The lattice parameter c, volume per atom, c-axis product of resistivity and mean free path and density of crystals of space group P4/mmm

The table below lists the lattice parameter c, volume per atom, c-axis product of resistivity and mean free path and density of 8 crystals of space group P4/mmm, all calculated with LDA in SIESTA.

| crystal | c (Å) | volume per atom (Å³) | c-axis product of resistivity and mean free path (×10⁻¹⁶ Ω m²) | density (g/cm³) |
|---|---|---|---|---|
| AgAu | 4.0560 | 16.30 | 9.6 | 15.5 |
| AuRh | 3.8875 | 14.89 | 5.2 | 16.7 |
| IrW | 3.8727 | 14.50 | 9.4 | 21.5 |
| RhW | 3.8701 | 14.24 | 8.3 | 16.7 |
| PdPt | 3.8427 | 14.42 | 4.3 | 17.4 |
| AuPd | 3.8205 | 15.27 | 11.6 | 16.5 |
| AgPb | 3.6510 | 21.97 | 10.2 | 11.9 |
| ZnPd | 3.2759 | 13.17 | 7.1 | 10.8 |

The c-axis product of resistivity and mean free path and the volume per atom move together for most of these crystals, a larger c-axis product of resistivity and mean free path generally coming with a larger volume per atom. The comparison of RhW with AuRh goes against the trend. With 8.3 ×10⁻¹⁶ Ω m² to 5.2 ×10⁻¹⁶ Ω m², RhW has the larger c-axis product of resistivity and mean free path, but with 14.24 Å³ to 14.89 Å³, its volume per atom is the smaller of the two. AuPd has the largest c-axis product of resistivity and mean free path in the table, 11.6 ×10⁻¹⁶ Ω m², and PdPt the smallest c-axis product of resistivity and mean free path, 4.3 ×10⁻¹⁶ Ω m².